Films that contain cadmium: band gap, electron affinity, surface energy and mean nearest-neighbour distance

I ran r2SCAN calculations in VASP for 7 films that contain cadmium. The table gives their band gap, electron affinity, surface energy and mean nearest-neighbour distance.

| crystal | crystal structure | film | band gap (eV) | electron affinity (eV) | surface energy (J/m²) | mean nearest-neighbour distance (Å) |
|---|---|---|---|---|---|---|
| CdSnPbTe3(11-20) | P3m1 | 8.8 Å | 0.78 | 4.066 | 0.180 | 2.92 |
| ZnCdHgTe3(11-20) | P3m1 | 9.0 Å | 1.53 | 3.871 | 0.202 | 2.70 |
| Cd3TeSe2(110) | Cmc2_1 | 4.3 Å | 2.56 | 3.476 | 0.256 | 2.62 |
| ZnBeCdSe3(11-20) | P3m1 | 5.9 Å | 2.47 | 3.584 | 0.342 | 2.34 |
| Cd5Se2S3(010) | Cm | 6.3 Å | 2.03 | 3.976 | 0.442 | 2.52 |
| Cd3SeS2(010) | Imm2 | 6.3 Å | 1.92 | 3.967 | 0.479 | 2.51 |
| Ga4CdSb4S(11-20) | R3m | 8.6 Å | 1.11 | 3.870 | 0.509 | 2.56 |

- CdSnPbTe3(11-20) comes out with the largest mean nearest-neighbour distance, 2.92 Å. At the other end is ZnBeCdSe3(11-20), with 2.34 Å.
- Crystals with a higher surface energy mostly have a smaller mean nearest-neighbour distance. It is a tendency, not a strict rule.
- Ga4CdSb4S(11-20) and ZnBeCdSe3(11-20) go against this. Ga4CdSb4S(11-20) has the higher surface energy, 0.509 J/m² against 0.342 J/m². Yet its mean nearest-neighbour distance is larger, 2.56 Å against 2.34 Å.